Maximum atomic spin moments for a set of crystals of three elements

For 15 crystals of three elements, we calculated the maximum atomic spin moments with WC as implemented in Quantum ESPRESSO 7.5. All structures were first relaxed with PBEsol, a method other than the one used here. The mean atomic mass follows from the formula alone and does not come from the calculations.

| crystal | mean atomic mass (u) | max. spin moment of an atom (μB) |
|---|---|---|
| NaVO2 (C2/m) | 26.5 | 1.230 |
| MgNi2O3 (P-3m1) | 31.6 | 1.541 |
| FeSbO3 (R3c) | 45.1 | 3.559 |
| LaCrO3 (cubic perovskite) | 47.8 | 2.200 |
| LiGa4Fe6 (R-3m) | 56.4 | 2.027 |
| FeCo2Ni (P3m1) | 58.1 | 2.356 |
| FeCo2Ni (Pmm2) | 58.1 | 2.449 |
| KFe2As2 (I4/mmm) | 60.1 | 0.834 |
| CoNiCu4 (R-3m) | 62.0 | 1.517 |
| Cr2CuSe4 (spinel) | 69.1 | 2.625 |
| FeCo2Pd3 (Cm) | 82.2 | 2.904 |
| CoCu4Pt (R-3m) | 84.7 | 1.587 |
| InCo4Bi (P-6m2) | 93.3 | 1.320 |
| CaFe4Sb12 (Im-3) | 101.4 | 0.546 |
| Fe2PdPt (Cmmm) | 103.3 | 2.932 |

No consistent trend connects the maximum atomic spin moment with the mean atomic mass in this table. Across the table, the maximum atomic spin moment spans from 0.546 μB for CaFe4Sb12 up to 3.559 μB for FeSbO3.